Calculated static permittivity and phonon-limited hole mobility at 300 K for 13 crystals of three elements. Method: PBEsol. Code: Quantum ESPRESSO. The mobility also draws on other calculations: HSE06 bands from VASP, and GGA electron–phonon couplings from Quantum ESPRESSO.

| crystal | static relative permittivity | hole mobility at 300 K (cm²/(V s)) |
|---|---|---|
| B3SbAs2 (P3m1) | 10.8 | 2770 |
| ScAlN2 (R-3m) | 31.4 | 326 |
| ZrPtGe (half-Heusler) | 20.8 | 179 |
| GaAlP2 (P3m1) | 11.6 | 165 |
| Al2AsP (P-4m2) | 11.1 | 150 |
| GaAlP2 (P-4m2) | 11.6 | 134 |
| HfPtSi (half-Heusler) | 19.1 | 126 |
| MgZnTe2 (P-4m2) | 9.6 | 65 |
| GaAlN2 (R3m) | 9.3 | 60 |
| AlGa2N3 (P3m1) | 9.7 | 59 |
| CdZnS2 (P-4m2) | 9.6 | 45 |
| GaAlN2 (P3m1) | 9.4 | 40 |
| AlBN2 (R3m) | 9.9 | 39 |

Static permittivity and phonon-limited hole mobility at 300 K tend to rise together here. There are exceptions. Not all pairs follow. For HfPtSi, static permittivity is 19.1 and phonon-limited hole mobility at 300 K is 126 cm²/(V s). For B3SbAs2, static permittivity is 10.8 and phonon-limited hole mobility at 300 K is 2770 cm²/(V s). So the higher static permittivity comes with the lower phonon-limited hole mobility at 300 K here.

Same for AlBN2 and GaAlN2 (R3m). AlBN2 has the higher static permittivity, 9.9 against 9.3. Its phonon-limited hole mobility at 300 K of 39 cm²/(V s) is still lower than the 60 cm²/(V s) of GaAlN2 (R3m). B3SbAs2 has the highest phonon-limited hole mobility at 300 K in the table, 2770 cm²/(V s). AlBN2 has the lowest, 39 cm²/(V s).